Calculations with optB88-vdW, carried out in SIESTA, yielded the electron affinity, ionisation energy and band gap of the 6 films that contain zirconium shown in the table. The geometries were taken from an earlier relaxation with PBEsol.

| crystal | crystal structure | film | electron affinity (eV) | ionisation energy (eV) | band gap (eV) |
|---|---|---|---|---|---|
| ZrSiC2(11-20) | R3m | 8.2 Å | 2.90 | 3.7 | 0.771 |
| SrZrBi2(11-20) | R-3m | 4.3 Å | 3.26 | 4.0 | 0.787 |
| Sr2ZrHfO6(100) | I4/m | 8.6 Å | 2.12 | 5.9 | 3.743 |
| SrZrO3(100) | Pnma | 11.6 Å | 2.29 | 5.9 | 3.585 |
| ZrO2(100) | Pca2_1 | 10.5 Å | 3.84 | 7.3 | 3.478 |
| ZrGeO4(001) | I4_1/a | 7.9 Å | 3.81 | 7.6 | 3.811 |

- As a rule, crystals whose ionisation energy is higher also have a larger band gap.
- One departure is seen for ZrO2(100), whose ionisation energy of 7.3 eV is higher than the 5.9 eV of Sr2ZrHfO6(100), while its band gap of 3.478 eV is smaller than the 3.743 eV of Sr2ZrHfO6(100).
- Values of ionisation energy extend from 3.7 eV, calculated for ZrSiC2(11-20), up to 7.6 eV, calculated for ZrGeO4(001).